The volume per atom and formation energy given here for 12 crystals that contain nickel came from PBE calculations run in VASP. Unlike the other columns, the mean atomic mass came directly from the formula of each crystal.

```
crystal,structure,volume per atom (Å³),mean atomic mass (u),formation energy (eV/atom)
Al6Co2Ni3Cu,Cm,12.14,43,-0.556
SrNi2C2,Fddd,12.41,46,0.255
CoNi3Pd2,Amm2,12.49,75,0.034
Tm2Ni7AsP3,Pmn2_1,13.46,71,-0.822
NiPt2IrSi4,Pm,14.41,94,-0.647
Ga2Ni2Sn,P-4c2,16.17,75,-0.158
Zr2GaNi12Sn11,P-6m2,16.34,87,-0.262
ErNi2Sn,P6_3/mmc,17.27,101,-0.420
SmNiP,P6_3/mmc,17.80,80,-1.195
Tb3MnNi3,P2_1/m,19.05,101,-0.326
Er2TlNi2,P4/mbm,19.72,131,-0.446
SrNi2Sn2,P4/nmm,21.16,88,-0.403
```

- The largest volume per atom in the table belonged to SrNi2Sn2 (21.16 Å³), the smallest to Al6Co2Ni3Cu (12.14 Å³).
- In most pairs of crystals, the one with the larger volume per atom also had the higher mean atomic mass.
- Not every pair followed it. SmNiP had a larger volume per atom than NiPt2IrSi4 (17.80 Å³ against 14.41 Å³), but a mean atomic mass of 80 u, which was lower than the 94 u of NiPt2IrSi4.
- Another exception was found for SrNi2Sn2, which had a larger volume per atom than ErNi2Sn (21.16 Å³ and 17.27 Å³) but a mean atomic mass that was lower (88 u and 101 u).